The table lists the density and volume per atom of 10 crystals that contain gallium, calculated with MACE-MPA-0 in MACE. Mean atomic masses are taken from the formulas, while all other values are calculated.

```
crystal      structure  density (g/cm³)  volume per atom (Å³)  mean atomic mass (u)
ScGaP2O8           P-4             2.34                 18.04                  25.4
GaInTeSe          Amm2             5.50                 29.50                  97.8
Lu3Ga5Ni         P-62m             9.33                 18.44                 103.6
Al2GaN3             Cm             4.16                 11.01                  27.6
Ga4N             P-43m             5.99                 16.23                  58.6
Ga2Cu2Te3S          C2             5.47                 25.88                  85.2
Al2Ga3As5          R3m             4.50                 23.52                  63.8
Al4GaSb5          Imm2             4.37                 29.89                  78.6
Ga4In4As5N3       P3m1             5.51                 21.76                  72.2
YGa9In2N12          P1             6.03                 12.78                  46.4
```

Of all entries, Al4GaSb5 has the largest volume per atom, 29.89 Å³, and Al2GaN3 the smallest, 11.01 Å³. In this table, volume per atom and mean atomic mass tend to rise together. The tendency does not hold for Al4GaSb5 and Lu3Ga5Ni. With 29.89 Å³ against 18.44 Å³, Al4GaSb5 leads in volume per atom, while its mean atomic mass of 78.6 u is lower than the 103.6 u of Lu3Ga5Ni. Likewise, ScGaP2O8 has a larger volume per atom than YGa9In2N12, with 18.04 Å³ against 12.78 Å³, and yet the mean atomic mass of ScGaP2O8, at 25.4 u, is lower than the value of 46.4 u for YGa9In2N12. A mean volume per atom of 15.45 Å³ holds for the 4 crystals that contain nitrogen, and a mean of 24.21 Å³ for all others.